Below are 13 crystals that contain carbon. Their volume per atom, density and formation energy were computed at the PBEsol level with the unnamed plane-wave code.

```
crystal     structure  volume per atom (Å³)  density (g/cm³)  formation energy (eV/atom)
CaBiCN            R3m                23.093              4.9                       0.095
Mo6BC3           Amm2                10.897              9.5                       0.050
Fe2NiC             Cc                 9.526              7.9                       0.041
LaZrC4           C2/m                13.312              5.8                      -0.137
ScNi6TeC2S         Pm                13.216              6.6                      -0.157
Mn5C2            C2/c                 8.689              8.2                      -0.200
TiTa5Si3C3         Cm                13.603             10.9                      -0.458
Sc2GaC       P6_3/mmc                16.799              4.2                      -0.566
TaWCN           P-6m2                10.530             15.4                      -0.636
ZrTa6C7          Immm                11.154             13.4                      -0.729
Hf3Ta5C8         R-3m                11.372             14.0                      -0.839
RbCOF3         P2_1/c                15.802              3.0                      -2.066
Ti3CO8            R3m                19.685              2.0                      -2.462
```

The volume per atom ranges from 8.689 Å³ for Mn5C2 to 23.093 Å³ for CaBiCN. So CaBiCN has the largest value, and Mn5C2 has the smallest. The density and the volume per atom are roughly opposed here. A higher density generally comes with a smaller volume per atom. An exception to the trend: Hf3Ta5C8 has a higher density than Fe2NiC (14.0 g/cm³ against 7.9 g/cm³), but a larger volume per atom (11.372 Å³ against 9.526 Å³). Compare Hf3Ta5C8 with Fe2NiC. The atoms of Hf3Ta5C8 take up more room, yet Hf3Ta5C8 is the denser crystal. Its mean atomic mass is 96.0 u, while that of Fe2NiC is 45.6 u. Since density is mass over volume per atom, the heavier atoms explain the result.